For 6 films that contain nickel, the table reports density of states near the Fermi level and work function. All entries come from revPBE calculations run in GPAW 26.7.0. Structures used here were relaxed beforehand with PBEsol.

```
crystal	crystal structure	film	DOS within 0.2 eV of the Fermi level (states/eV per atom)	work function (eV)
NiSi2(0001)	CdI2 type	21.2 Å	0.4	5.283
AlNi(110)	–	8 Å, Al at the surface	0.5	4.624
NiS2(110)	Pa-3	7.8 Å	0.7	4.997
NiCu(10-10)	R-3m	6.4 Å	1.2	4.626
AlNi2Pt(110)	–	8 Å, Pt at the surface	0.8	4.945
TiAlNi2(110)	–	8 Å, Ti at the surface	0.6	3.949
```

NiCu(10-10) has the highest density of states near the Fermi level in the table, at 1.2 states/eV per atom, and NiSi2(0001) the lowest, at 0.4 states/eV per atom. In this set, knowing the work function of a crystal says little about its density of states near the Fermi level. For AlNi(110) and NiCu(10-10), the work function hardly differs (4.624 eV against 4.626 eV), while the density of states near the Fermi level does (0.5 states/eV per atom against 1.2 states/eV per atom).